# Results for crystals that contain oxygen: band gaps

The following table gives 9 crystals that contain oxygen together with their band gaps, as obtained from PW91 calculations run in SIESTA 5.4.2. The structures themselves come from an earlier relaxation with PBE, not from the method used for the properties. Do not mistake the mean atomic mass for a computed property, because it comes straight from the formula of each crystal. With PW91, calculated band gaps tend to come out smaller than the measured values.

```
crystal          mean atomic mass (u)  band gap (eV)
V2Tl4O7 (P-3m1)                    79           2.61
Zr3HfO8 (Pmm2)                     48           4.16
HfGeO4 (Cmmm)                      53           1.28
HfSn3O8 (Pm)                       55           2.13
Hf3NbO8 (P-4m2)                    63           0.00
Ga2O3 (Ia-3)                       37           2.15
Ta2O5 (Pmmn)                       63           2.16
HfTi3O8 (Pm)                       38           2.81
VPO4 (Cmcm)                        24           0.00
```

If you compare the band gap with the mean atomic mass crystal by crystal, no clear trend appears.